The table lists the change in volume per atom and maximum gap near the Fermi level of 12 point defects in crystals that contain phosphorus, calculated with PBEsol in VASP 6.6.1.

```
crystal     crystal structure                                                              defect  change in volume (%)  max. gap near the Fermi level (eV)
PbPSe3                 P2_1/c                                           S-doped, cell of 40 atoms                 −0.27                                 1.6
Li3PO4                 Pmn2_1                                           F-doped, cell of 32 atoms                  2.53                                 2.4
AlPS4                     I-4                                                            12.5% Ge                  0.11                                 2.1
Al3Sb2P                  Imm2                                          Ge-doped, cell of 30 atoms                  0.85                                 0.8
Ga2AsP                    R3m                                          Se-doped, cell of 28 atoms                  1.22                                 0.9
Al4GaP5                   R3m                                          As-doped, cell of 30 atoms                  0.76                                 1.4
Al2AsP                    R3m  Ge-doped, −1% biaxial strain in the (0001) plane, cell of 28 atoms                  0.20                                 1.2
BP                   wurtzite                                          Te-doped, cell of 36 atoms                  2.54                                 0.9
AlGa2P3                 I-4m2                                                              25% Mg                  3.06                                 1.4
Al2Ga2AsP3               Fmm2                                          Sn-doped, cell of 32 atoms                  1.52                                 1.2
AlP                  wurtzite                                                            5.56% Sn                  1.29                                 1.4
AlGaInP3                 Imm2                                          Ge-doped, cell of 30 atoms                  0.87                                 1.1
```

In this table, the change in volume per atom and the maximum gap near the Fermi level vary largely independently of each other. F-doped Li3PO4 and Te-doped BP are close in change in volume per atom (2.53 % versus 2.54 %) but differ clearly in maximum gap near the Fermi level (2.4 eV versus 0.9 eV). The change in volume per atom spans from −0.27 % for S-doped PbPSe3 to 3.06 % for AlGa2P3 with 25% Mg.